Calculated minimum direct gaps of crystals that contain sulfur

Calculations with WC in GPAW were performed for 11 crystals that contain sulfur, and the resulting minimum direct gaps are collected in the table below. The structures used here were obtained beforehand by relaxation with PBE. It should be noted that the mean atomic mass is taken from the formula rather than from the calculations.

```json
[
  {"crystal": "B2TeS2 (I4_1md)", "mean atomic mass (u)": 42.67, "minimum direct gap (eV)": 1.94},
  {"crystal": "CaZn3S4 (Amm2)", "mean atomic mass (u)": 45.56, "minimum direct gap (eV)": 1.84},
  {"crystal": "LiAgGeS3 (P2_1)", "mean atomic mass (u)": 47.27, "minimum direct gap (eV)": 1.50},
  {"crystal": "ZnS (P6_3mc)", "mean atomic mass (u)": 48.72, "minimum direct gap (eV)": 1.87},
  {"crystal": "TiSn3S8 (R-3m)", "mean atomic mass (u)": 55.04, "minimum direct gap (eV)": 0.49},
  {"crystal": "KSbS2 (R-3m)", "mean atomic mass (u)": 56.24, "minimum direct gap (eV)": 1.33},
  {"crystal": "Zn2SeS (R3m)", "mean atomic mass (u)": 60.45, "minimum direct gap (eV)": 1.21},
  {"crystal": "ZnCd2Se2S (Imm2)", "mean atomic mass (u)": 80.03, "minimum direct gap (eV)": 0.56},
  {"crystal": "Zn6Te5S (Cm)", "mean atomic mass (u)": 88.53, "minimum direct gap (eV)": 0.67},
  {"crystal": "BiS2 (C2/m)", "mean atomic mass (u)": 91.03, "minimum direct gap (eV)": 1.20},
  {"crystal": "PbS (rock salt)", "mean atomic mass (u)": 119.63, "minimum direct gap (eV)": 0.41}
]
```

For most entries, a larger minimum direct gap is accompanied by a lower mean atomic mass. BiS2 and TiSn3S8 run against this tendency. Although BiS2 has the larger minimum direct gap (1.20 eV, compared with 0.49 eV for TiSn3S8), its mean atomic mass of 91.03 u is higher than the 55.04 u of TiSn3S8. Of the crystals listed, B2TeS2 has the largest minimum direct gap, at 1.94 eV, and PbS the smallest, at 0.41 eV.